### Calculated minimum direct gap, effective hole mass and effective electron mass of crystals of three elements

For 7 crystals of three elements, the minimum direct gap, effective hole mass and effective electron mass were computed with SCAN using VASP 6.6.1, and the results are collected in the following table. The geometries were taken from an earlier relaxation with LDA. The mean atomic mass listed for each crystal is fixed by its formula rather than computed.

```
crystal	structure	minimum direct gap (eV)	hole mass (mₑ)	mean atomic mass (u)	electron mass (mₑ)
Hf3SnO8	P3m1	4.487	1.74	65.18	1.0
LaAgI4	Pmc2_1	2.398	1.72	125.73	1.0
TiSiO4	Cmmm	1.557	1.70	23.32	0.9
Al3BP4	R3m	1.541	0.36	26.96	0.4
IrSbS	Pmn2_1	1.115	0.45	115.35	0.5
Al3BAs4	R3m	0.690	0.23	48.93	0.1
Zr3TiSe8	Pmm2	0.617	0.53	79.44	0.2
```

A broad positive relation between effective hole mass and effective electron mass is observed: a larger effective hole mass mostly goes with a larger effective electron mass. This does not hold for Zr3TiSe8 compared with Al3BP4. With a larger effective hole mass, 0.53 mₑ versus 0.36 mₑ, Zr3TiSe8 nonetheless has a smaller effective electron mass, 0.2 mₑ versus 0.4 mₑ. The effective hole masses range from 0.23 mₑ for Al3BAs4 to 1.74 mₑ for Hf3SnO8.